For 14 films that contain platinum, the mean nearest-neighbour distance and maximum atomic spin moment were calculated at the PBE level using the unnamed plane-wave code. The results are collected in the following table.

| crystal | crystal structure | film | mean nearest-neighbour distance (Å) | max. spin moment of an atom (μB) |
|---|---|---|---|---|
| MnPtTe2(10-10) | P-3m1 | 7.4 Å | 2.6937 | 4.202 |
| MnNi6Pt(111) | – | 8 Å, Mn at the surface | 2.5228 | 3.721 |
| FePt(10-10) | R-3m | 3.9 Å | 2.5272 | 3.202 |
| Fe2PdPt(110) | Pmmm | 6.6 Å | 2.6319 | 3.091 |
| Fe2Ni9Pt(0001) | P-3m1 | 18.6 Å | 2.4991 | 3.083 |
| VCrPt4(100) | C2/m | 8.4 Å | 2.6448 | 3.062 |
| FeNi4Pt2(11-20) | R-3m | 4.0 Å | 2.4294 | 3.060 |
| Fe2CoPt(010) | Immm | 4.3 Å | 2.4686 | 2.991 |
| Fe3Co2Pt(100) | P2/m | 6.3 Å | 2.4380 | 2.979 |
| CoNiPt(11-20) | P3m1 | 4.0 Å | 2.4127 | 2.035 |
| VPt3(111) | Cu3Au type | 11.3 Å | 2.6724 | 1.374 |
| Ni3Pt2(001) | C2/m | 8.4 Å | 2.5188 | 0.846 |
| NiPt(101) | P4/mmm | 13.0 Å | 2.6236 | 0.838 |
| Ni3Pt(111) | – | 8 Å, Pt at the surface | 2.5424 | 0.813 |

- Reading down the mean nearest-neighbour distance column, the largest value is that of MnPtTe2(10-10), 2.6937 Å, and the smallest value is that of CoNiPt(11-20), 2.4127 Å.
- The mean nearest-neighbour distance and the maximum atomic spin moment show no clear relation in this table.
- With mean nearest-neighbour distance values of 2.6319 Å and 2.6236 Å, Fe2PdPt(110) and NiPt(101) are almost equal in this respect. Their maximum atomic spin moments, 3.091 μB and 0.838 μB, differ clearly.